Mean nearest-neighbour distance and formation energy across crystals of space group R3m

This table holds calculated values of mean nearest-neighbour distance and formation energy for 12 crystals of space group R3m. The calculations used HSE06 and were run in VASP.

```
crystal,mean nearest-neighbour distance (Å),formation energy (eV/atom)
AlCdSbSe,2.55,-0.55
ZnHg2PbTe4,2.82,-0.32
GaHgSbSe,2.56,-0.33
InCdSbSe,2.71,-0.46
ZnAlPSe,2.38,-0.78
Sc4ZnAs4S,2.54,-1.04
NaAsSe2,2.78,-0.50
Sn4S7O,2.42,-0.52
In7As3P4,2.58,-0.34
GaCdSbSe,2.57,-0.49
InCdPS,2.54,-0.53
InCdBiTe,2.88,-0.31
```

- In most pairs of crystals, the one with the larger mean nearest-neighbour distance also has the higher formation energy.
- NaAsSe2 and GaHgSbSe go against this tendency. NaAsSe2 has the larger mean nearest-neighbour distance (2.78 Å against 2.56 Å), yet its formation energy, -0.50 eV/atom, is lower than that of GaHgSbSe, -0.33 eV/atom.
- The formation energy spans from -1.04 eV/atom for Sc4ZnAs4S to -0.31 eV/atom for InCdBiTe.